I calculated the density, elastic constant C33, Poisson's ratio and Young's modulus for 7 crystals that contain tantalum with PET-OMAD-S, using UPET, and put the results in the table below.

```
crystal           density (g/cm³)  C33 (GPa)  Poisson's ratio  Young's modulus (GPa)
Hf2TaC3 (P-3m1)              13.5      439.2             0.22                 424.29
Ta2WMoN4 (P3m1)              14.1      720.0             0.23                 548.06
Zr2TaC2N (P-3m1)              9.4      421.0             0.24                 387.95
Ta3V2WC6 (P-6)               11.5      633.9             0.30                 322.36
TaWMoN3 (P3m1)               13.6      617.2             0.31                 385.62
TiTaAg2 (P-6m2)              11.0      248.6             0.37                 108.44
TaMoN2 (P4/mmm)              12.4      640.3             0.37                 257.14
```

Crystals with a higher Young's modulus mostly have a lower Poisson's ratio, though not in every case. One exception is Ta2WMoN4 compared with Hf2TaC3: the Young's modulus of Ta2WMoN4 is higher (548.06 GPa against 424.29 GPa), but its Poisson's ratio is higher, at 0.23 against 0.22. Split the table by whether the crystals contain carbon: the 3 that do average 0.25 in Poisson's ratio, the others 0.32. Zr2TaC2N and TaWMoN3 are practically tied on Young's modulus (387.95 GPa vs. 385.62 GPa), while the Poisson's ratio differs clearly (0.24 vs. 0.31).